Maximum gap near the Fermi level and maximum atomic spin moment across a set of point defects in crystals that contain nitrogen

None of the values in this table are measured. The maximum gap near the Fermi level and maximum atomic spin moment of these 14 point defects in crystals that contain nitrogen come from HSE06@PBE calculations carried out in GPAW. The crystal structures were relaxed beforehand with a different method, PBE.

```
crystal       crystal structure                                                                 defect  max. gap near the Fermi level (eV)  max. spin moment of an atom (μB)
BN                     wurtzite                                            N vacancy, cell of 47 atoms                               3.635                             0.154
AlBN2                     P-4m2                                             Pb-doped, cell of 32 atoms                               2.581                             0.125
NaAgN2O4                     Cm                                                                12.5% C                               2.335                             0.177
AlN                    wurtzite                                       H interstitial, cell of 37 atoms                               2.315                             0.186
Zr3N2O3                  Cmc2_1                                                                  25% C                               2.173                             0.216
NaLiSi2Ge2N6                 Cm                                                                8.33% C                               2.119                             0.232
GaAlN2                     P3m1                                           Ga vacancy, cell of 35 atoms                               1.878                             0.230
AlGa5N6                    P31m                             Ga vacancy (site 2 of 2), cell of 35 atoms                               1.416                             0.242
AlGa2N3                  P6_3mc                             Ga vacancy (site 2 of 2), cell of 35 atoms                               1.389                             0.268
Ga3AlN4                   P-43m                                           Ga vacancy, cell of 31 atoms                               1.379                             0.226
Al2Ga3InN6                 P3m1                                       N interstitial, cell of 37 atoms                               1.180                             0.223
GaN                 zinc blende                                           Ga vacancy, cell of 31 atoms                               1.089                             0.228
GaInN2                    P-4m2                                           In vacancy, cell of 31 atoms                               0.479                             0.230
Ga3InN4                    Amm2  In vacancy, −0.5% biaxial strain in the (010) plane, cell of 31 atoms                               0.301                             0.255
```

If we sort the table by maximum atomic spin moment, the Ga vacancy in AlGa2N3 comes out on top with 0.268 μB and Pb-doped AlBN2 at the bottom with 0.125 μB. Compare maximum atomic spin moment and maximum gap near the Fermi level and you find that the larger the maximum atomic spin moment, the smaller the maximum gap near the Fermi level, in most but not all cases. NaLiSi2Ge2N6 with 8.33% C and the N interstitial in Al2Ga3InN6 run against this: NaLiSi2Ge2N6 with 8.33% C has the larger maximum atomic spin moment (0.232 μB against 0.223 μB), yet its maximum gap near the Fermi level is larger (2.119 eV against 1.180 eV). Look also at the Ga vacancy in AlGa5N6 and the Ga vacancy in GaN. The maximum atomic spin moment is larger for the Ga vacancy in AlGa5N6, with 0.242 μB against 0.228 μB for the Ga vacancy in GaN. The maximum gap near the Fermi level of the Ga vacancy in AlGa5N6, however, is larger: 1.416 eV for the Ga vacancy in AlGa5N6 against 1.089 eV for the Ga vacancy in GaN. Among the crystals that contain gallium, of which there are 8, the maximum atomic spin moment averages 0.238 μB. The rest of the table averages 0.182 μB. With 0.232 μB and 0.230 μB, NaLiSi2Ge2N6 with 8.33% C and the In vacancy in GaInN2 are almost equal in maximum atomic spin moment, yet the maximum gap near the Fermi level is 2.119 eV for NaLiSi2Ge2N6 with 8.33% C and 0.479 eV for the In vacancy in GaInN2.